Calculations with PBEsol in GPAW were made for 7 crystals of two elements, and the Fermi velocity and density of states near the Fermi level obtained from them are listed below. Relaxation of the crystal structures had been carried out earlier, with PBE. The mean atomic mass was derived from the formula of each crystal rather than from the calculations.

| crystal | structure | mean Fermi velocity (×10⁵ m/s) | mean atomic mass (u) | DOS within 0.2 eV of the Fermi level (states/eV per atom) |
|---|---|---|---|---|
| ZnNi | P4/mmm | 6.9 | 62 | 0.3 |
| PtGe | NiAs type | 7.7 | 134 | 0.5 |
| AlCu | R-3m | 9.4 | 45 | 0.3 |
| CuRh | NiAs type | 2.7 | 83 | 1.5 |
| RuRe | P-3m1 | 5.5 | 144 | 0.8 |
| HfW | Cmmm | 5.0 | 181 | 1.2 |
| GaFe3 | Fm-3m | 2.6 | 59 | 0.9 |

The Fermi velocity and the density of states near the Fermi level largely ran against each other: a higher Fermi velocity usually came with a lower density of states near the Fermi level. An exception was found in PtGe and ZnNi. Although the Fermi velocity was higher for PtGe (7.7 ×10⁵ m/s) than for ZnNi (6.9 ×10⁵ m/s), the density of states near the Fermi level of PtGe was higher: 0.5 states/eV per atom against 0.3 states/eV per atom.